## Calculated electron affinity, ionisation energy and band gap for films with (11-20) faces

Using SIESTA 5.4.2 with AM05, we computed the electron affinity, ionisation energy and band gap of 8 films with (11-20) faces. The table gives the values. We did not relax the structures again. They had been relaxed earlier with PBEsol.

| crystal | crystal structure | film | electron affinity (eV) | ionisation energy (eV) | band gap (eV) |
|---|---|---|---|---|---|
| ZnCdSe2(11-20) | R3m | 8.3 Å | 3.90 | 5.779 | 1.9 |
| SnGeSiC(11-20) | P3m1 | 7.4 Å | 4.12 | 4.448 | 0.3 |
| CdSnO3(11-20) | R-3 | 11.0 Å | 5.62 | 6.723 | 1.1 |
| InAgGe2O6(11-20) | R-3 | 5.2 Å | 4.64 | 5.622 | 1.0 |
| Al2O3(11-20) | R3m | 6.0 Å | 2.72 | 6.766 | 4.0 |
| In2AsN(11-20) | P3m1 | 5.8 Å | 4.35 | 4.798 | 0.4 |
| AlWN2(11-20) | P3m1 | 5.9 Å | 3.38 | 3.718 | 0.3 |
| Si3Ge2C(11-20) | P3m1 | 3.6 Å | 4.25 | 4.779 | 0.5 |

At the top of the range for ionisation energy was Al2O3(11-20) with 6.766 eV. At the bottom was AlWN2(11-20) with 3.718 eV. Crystals with a larger band gap mostly had a higher ionisation energy as well, though not in every case. Comparing ZnCdSe2(11-20) with CdSnO3(11-20) gave an exception. ZnCdSe2(11-20) had a larger band gap, 1.9 eV against 1.1 eV, and still an ionisation energy that was lower, 5.779 eV against 6.723 eV. The mean ionisation energy was 6.370 eV among the 3 crystals that contain oxygen and 4.704 eV among the rest.